## Calculated formation energy and effective hole mass of crystals that contain germanium

Calculated values of the formation energy and effective hole mass are presented for 6 crystals that contain germanium. The calculations were carried out with GPAW at the r2SCAN level. The mean atomic mass listed in the table is obtained from the composition alone and not from the calculations.

| crystal | formation energy (eV/atom) | hole mass (mₑ) | mean atomic mass (u) |
|---|---|---|---|
| Ge2Bi2S5 (Cm) | −0.30 | 0.6 | 80.39 |
| SiGeSn2O8 (Imm2) | −2.01 | 1.4 | 38.84 |
| Zn4Si3GeN8 (P-4) | −0.77 | 1.3 | 33.15 |
| Si3Ge2 (C2/m) | 0.01 | 0.2 | 45.90 |
| ZrGe5Pb4 (I-4) | 0.24 | 0.5 | 128.32 |
| Si4GeSn (P3m1) | 0.11 | 0.2 | 50.61 |

Values of the formation energy range from −2.01 eV/atom for SiGeSn2O8 to 0.24 eV/atom for ZrGe5Pb4. In broad terms, the effective hole mass tends to be smaller where the formation energy is higher. ZrGe5Pb4 and Si3Ge2 run counter to this tendency. The formation energy of ZrGe5Pb4 (0.24 eV/atom) exceeds that of Si3Ge2 (0.01 eV/atom), whereas the effective hole mass of ZrGe5Pb4 (0.5 mₑ) is larger than that of Si3Ge2 (0.2 mₑ).